Below are the volume per atom and density of 10 crystals that contain germanium. The calculations used Tersoff as implemented in LAMMPS 22 Jul 2025. The column for mean atomic mass comes from the formula, not from the calculations.

| crystal | structure | mean atomic mass (u) | volume per atom (Å³) | density (g/cm³) |
|---|---|---|---|---|
| Si9Ge | I-4 | 32.5 | 20.3 | 2.7 |
| Si7Ge | I-42m | 33.7 | 20.3 | 2.7 |
| Si2Ge | C2/c | 42.9 | 20.9 | 3.4 |
| Si9Ge5 | R3m | 44.0 | 20.9 | 3.5 |
| Si5Ge3 | P1 | 44.8 | 19.3 | 3.9 |
| SiGe | P-3m1 | 50.4 | 21.3 | 3.9 |
| SiGe | Pmma | 50.4 | 21.3 | 3.9 |
| SiGe | wurtzite | 50.4 | 21.3 | 3.9 |
| Si3Ge5 | Pm | 55.9 | 21.6 | 4.3 |
| SiGe7 | P3m1 | 67.1 | 22.3 | 5.0 |

Crystals with a higher mean atomic mass mostly have a higher density as well.